### Work function and mean nearest-neighbour distance of films that contain iridium from calculation

For 8 films that contain iridium, the work function and mean nearest-neighbour distance given in the table were obtained from PBEsol calculations performed with Quantum ESPRESSO.

```
crystal          crystal structure                     film  work function (eV)  mean nearest-neighbour distance (Å)
TiIrO4(010)                 P2_1/c                    6.9 Å               6.554                                1.875
Ir2Se3(010)                   Pbcn                   12.6 Å               5.091                                2.421
IrO2(001)                 I4_1/amd                    9.6 Å               5.032                                1.967
Ir2SeO3(100)                     –   9 Å, Se at the surface               4.985                                2.017
CuIr(11-20)                WC type                    8.0 Å               4.702                                2.523
CoNi2IrSi4(010)                  –  12 Å, Ir at the surface               4.656                                2.268
IrSn2(110)                fluorite                    6.7 Å               4.563                                2.700
YIr(110)                 CsCl type                   19.1 Å               3.822                                2.887
```

In general, a larger work function goes along with a smaller mean nearest-neighbour distance in this set. This trend does not hold for every pair, however. Of Ir2Se3(010) and Ir2SeO3(100), Ir2Se3(010) has the larger work function (5.091 eV against 4.985 eV), yet its mean nearest-neighbour distance (2.421 Å) is larger than that of Ir2SeO3(100) (2.017 Å).